## Calculated mean nearest-neighbour distance, estimated Vickers hardness and Debye temperature for crystals of space group Pmm2

All 12 crystals of space group Pmm2 in the table were run through Quantum ESPRESSO with PBEsol to obtain their mean nearest-neighbour distance, estimated Vickers hardness and Debye temperature.

```
crystal,mean nearest-neighbour distance (Å),estimated Vickers hardness (GPa),elastic Debye temperature (K)
In6Sb5P,2.728,3.25,203.6
GaIn3As3N,2.413,4.31,258.1
Al3InSb2As2,2.556,4.58,286.4
Al6Sb5P,2.565,4.72,305.4
Ga6Sb5P,2.547,4.88,268.8
Al2GaBSb4,2.536,5.20,294.3
AlInAsP,2.450,5.29,329.0
GaInAsP,2.447,5.49,309.0
AlGaSbP,2.460,5.64,338.2
Al4SbAs2P,2.442,5.73,374.6
BAsC2,1.751,31.12,1006.9
BPC2,1.701,39.53,1434.6
```

Crystals with a higher Debye temperature tend to have a higher estimated Vickers hardness as well, though not in every case. An exception is Al3InSb2As2 against Ga6Sb5P. Its Debye temperature is higher (286.4 K against 268.8 K), yet its estimated Vickers hardness is lower (4.58 GPa against 4.88 GPa). BPC2 has the highest Debye temperature of the set, 1434.6 K, while the lowest Debye temperature is that of In6Sb5P, 203.6 K. Down one group of the periodic table: Al6Sb5P 305.4 K, Ga6Sb5P 268.8 K, In6Sb5P 203.6 K. The Debye temperature goes down with each step. Averaged over the 3 crystals that contain boron, the Debye temperature is 911.9 K. The remaining crystals average 297.0 K.